# Table of elastic constant C13, bulk modulus and shear modulus for crystals of space group P6_3mc that contain carbon

Below are 8 crystals of space group P6_3mc that contain carbon. For each, the elastic constant C13, bulk modulus and shear modulus were calculated. The calculations used PET-OMat-S in UPET.

```
crystal	C13 (GPa)	bulk modulus (GPa)	shear modulus (GPa)
GeSn3C2	60	74	34.79
In5C3N	52	94	49.03
VInC2	83	132	41.22
NbAlC2	114	152	60.30
VAlC2	109	157	60.90
TiGeC2	86	157	68.97
TaAlC2	121	161	66.62
TaNbCN	198	290	162.18
```

Crystals with a higher elastic constant C13 mostly have a higher bulk modulus as well. Check NbAlC2 and TiGeC2 for yourself. NbAlC2 has the higher elastic constant C13 (114 GPa, against 86 GPa for TiGeC2), yet its bulk modulus (152 GPa) is lower than that of TiGeC2 (157 GPa). Consider VAlC2 109 GPa, NbAlC2 114 GPa, TaAlC2 121 GPa. Only one element changes, moving down a group. Each step raises the elastic constant C13.